# Table of Fermi velocity and density of states near the Fermi level for crystals of space group R3m

Below are 6 crystals of space group R3m with their Fermi velocity and density of states near the Fermi level. The values come from calculations with SCAN, run in VASP 6.6.1. The structures were relaxed with PBE+D3(BJ) before these calculations. The mean atomic mass is not a calculated result. It follows from the formula.

```
crystal	mean atomic mass (u)	mean Fermi velocity (×10⁵ m/s)	DOS within 0.2 eV of the Fermi level (states/eV per atom)
TaS2	81.7	2.855	0.7
HgSiSb2	118.0	10.239	0.2
NbS2	52.3	2.536	0.8
MgSiSb2	74.0	3.675	0.3
Hg2BiBr	172.5	3.482	0.2
SiPbSb2	119.7	5.633	0.3
```

A higher Fermi velocity goes with a lower density of states near the Fermi level in most cases here. SiPbSb2 and Hg2BiBr go against this. The Fermi velocity of SiPbSb2 is higher, 5.633 ×10⁵ m/s against 3.482 ×10⁵ m/s. Yet its density of states near the Fermi level is higher, 0.3 states/eV per atom against 0.2 states/eV per atom. The mean Fermi velocity is 6.516 ×10⁵ m/s for the 3 crystals that contain silicon and 2.958 ×10⁵ m/s for the rest.